# Results for point defects in crystals that contain sulfur: density of states near the Fermi level, distance to the site's neighbours and change in volume per atom

Below are 17 point defects in crystals that contain sulfur. Their density of states near the Fermi level, distance to the site's neighbours and change in volume per atom come from calculations with rev-vdW-DF2, run in CP2K.

| crystal | crystal structure | defect | DOS within 0.4 eV of the Fermi level (states/eV per atom) | mean distance to neighbours (Å) | change in volume (%) |
|---|---|---|---|---|---|
| HfNbS4 | P-3m1 | 25% Bi | 0.426 | 3.07 | 10.8 |
| Nb2Mo2Se3S5 | P3m1 | 16.7% Sb | 0.376 | 3.04 | 0.8 |
| NbMoS4 | P-6m2 | 25% Bi | 0.650 | 3.03 | 10.1 |
| HfSnTe2S2 | Imma | Bi-doped, cell of 24 atoms | 0.275 | 2.84 | 11.1 |
| PtTeS | P-3m1 | Bi-doped, cell of 24 atoms | 0.452 | 2.81 | 0.8 |
| HfWS4 | P-6m2 | 25% P | 0.260 | 2.73 | -1.4 |
| TiSnSe2S2 | P2/m | Sb-doped, cell of 24 atoms | 0.324 | 2.72 | 0.3 |
| NbS2 | R3m | 14.3% Sb | 0.455 | 2.70 | 3.9 |
| Pt3Se5S | P3m1 | 20% Sb | 0.311 | 2.66 | 1.2 |
| TaWS4 | P-3m1 | 4.17% As | 0.350 | 2.65 | 0.6 |
| NbSnSeS3 | P3m1 | 16.7% Cl | 0.419 | 2.64 | 1.4 |
| TaMoSe2S2 | P-6m2 | Cl-doped, −3% biaxial strain in the (0001) plane, cell of 24 atoms | 0.621 | 2.51 | -0.6 |
| TaWSeS3 | P3m1 | Cl-doped, cell of 24 atoms | 0.351 | 2.50 | -1.5 |
| NbMoSeS3 | P3m1 | P-doped, cell of 24 atoms | 0.385 | 2.44 | 0.2 |
| TaWSe2S2 | P3m1 | 12.5% P | 0.481 | 2.43 | 0.1 |
| CuAsS | Pnma | 25% P | 0.119 | 2.34 | -2.6 |
| TaMoS4 | P-6m2 | N-doped, cell of 24 atoms | 0.334 | 2.02 | -1.0 |

For the distance to the site's neighbours, the two ends of the range are HfNbS4 with 25% Bi and N-doped TaMoS4. HfNbS4 with 25% Bi sits at the top with 3.07 Å, and N-doped TaMoS4 sits at the bottom with 2.02 Å. Sorting the rows by change in volume per atom reveals a pattern. Crystals whose change in volume per atom is larger tend to have a distance to the site's neighbours that is larger, though not in every case. The tendency does not hold everywhere. Take NbSnSeS3 with 16.7% Cl and HfWS4 with 25% P. The change in volume per atom of NbSnSeS3 with 16.7% Cl is 1.4 % and that of HfWS4 with 25% P is -1.4 %, so NbSnSeS3 with 16.7% Cl has the larger change in volume per atom. Even so, the distance to the site's neighbours of NbSnSeS3 with 16.7% Cl is smaller than that of HfWS4 with 25% P, 2.64 Å compared with 2.73 Å.